For 6 crystals that contain barium, the table gives the densities of states near the Fermi level as calculated with PBE in Quantum ESPRESSO 7.5. The crystal structures had been relaxed with LDA beforehand. Mean atomic masses are obtained from the formulas, independently of any calculation.

```
crystal             mean atomic mass (u)  DOS within 0.2 eV of the Fermi level (states/eV per atom)
BaSrNb2O6 (Fm-3m)                     51                                                      0.242
Ba2TiNbO6 (P4/mmm)                    51                                                      0.217
BaPbH4 (P-6m2)                        58                                                      0.048
Ba2TaBiO6 (P4/mmm)                    76                                                      0.103
BaCuP (P6_3/mmc)                      77                                                      0.202
Ba6PtSnO2 (P4/mmm)                   117                                                      0.554
```

Between the density of states near the Fermi level and the mean atomic mass there is no clear relation in this data. The highest density of states near the Fermi level belongs to Ba6PtSnO2 (0.554 states/eV per atom), the lowest density of states near the Fermi level to BaPbH4 (0.048 states/eV per atom).